Below are the electron affinity, ionisation energy and minimum direct gap of 10 films that contain zinc. Each value comes from a PBEsol calculation carried out in GPAW.

```
crystal          crystal structure                     film  electron affinity (eV)  ionisation energy (eV)  minimum direct gap (eV)
Mg5ZnO6(100)                     –  13 Å, Mg at the surface                     1.9                     5.1                    3.393
MgZnHF3(110)                  Cmcm                   13.5 Å                     2.7                     7.8                    5.090
ZnCd3Te4(010)                   Cm                   11.3 Å                     3.7                     5.3                    1.573
ZnCdTeSe(11-20)               P3m1                    6.4 Å                     3.8                     5.6                    1.831
Zn6Te5Se(100)                   C2                   19.1 Å                     3.8                     5.2                    1.423
Zn4TeSe3(10-10)                  –  14 Å, Te at the surface                     3.9                     4.9                    0.992
Zn2CdHgS4(010)                  Cm                    9.9 Å                     4.3                     5.9                    1.605
ZnHgSe2(100)                Pna2_1                    7.2 Å                     4.4                     5.5                    1.085
ZnCdTeS(110)                     –    9 Å, S at the surface                     4.5                     5.5                    1.054
ZnO(10-10)                wurtzite                   14.0 Å                     5.0                     5.8                    0.786
```

- Among these crystals, ZnO(10-10) has the smallest minimum direct gap, 0.786 eV, and MgZnHF3(110) the largest, 5.090 eV.
- Crystals with a larger electron affinity tend to have a smaller minimum direct gap.
- Zn2CdHgS4(010) and Zn6Te5Se(100) provide a counterexample. The electron affinity of Zn2CdHgS4(010) is larger (4.3 eV against 3.8 eV), but the minimum direct gap of Zn2CdHgS4(010) is larger (1.605 eV against 1.423 eV).
- The comparison of ZnHgSe2(100) and Zn4TeSe3(10-10) gives one more exception, because ZnHgSe2(100) has the larger electron affinity (4.4 eV against 3.9 eV) and still a minimum direct gap that is larger, namely 1.085 eV for ZnHgSe2(100) compared with 0.992 eV for Zn4TeSe3(10-10).